### Calculated electron mean free path at 300 K and basal-plane product of resistivity and mean free path for crystals of space group P4/mmm that contain tungsten

The table lists the electron mean free path at 300 K and basal-plane product of resistivity and mean free path of 9 crystals of space group P4/mmm that contain tungsten, calculated with PBEsol in the unnamed code.

```
crystal    electron mean free path at 300 K (nm)  basal-plane product of resistivity and mean free path (×10⁻¹⁶ Ω m²)
V3W                                         3.48                                                                  4.4
TaW                                         9.33                                                                  6.3
TiW3                                       12.28                                                                  6.7
TiWGe4                                      9.63                                                                 12.7
VWGe4                                       9.40                                                                 13.9
Ta2RuW                                     16.94                                                                 15.5
NbWSi4                                     14.18                                                                 16.9
TaWSi4                                     15.87                                                                 17.1
WMoSi2Ge2                                  27.57                                                                 53.3
```

The electron mean free path at 300 K and the basal-plane product of resistivity and mean free path broadly move together: crystals with a longer electron mean free path at 300 K generally have a larger basal-plane product of resistivity and mean free path. TiW3 and VWGe4 run against this: TiW3 has the longer electron mean free path at 300 K (12.28 nm against 9.40 nm), yet its basal-plane product of resistivity and mean free path is smaller, 6.7 ×10⁻¹⁶ Ω m² against 13.9 ×10⁻¹⁶ Ω m². Values of electron mean free path at 300 K range from 3.48 nm for V3W to 27.57 nm for WMoSi2Ge2.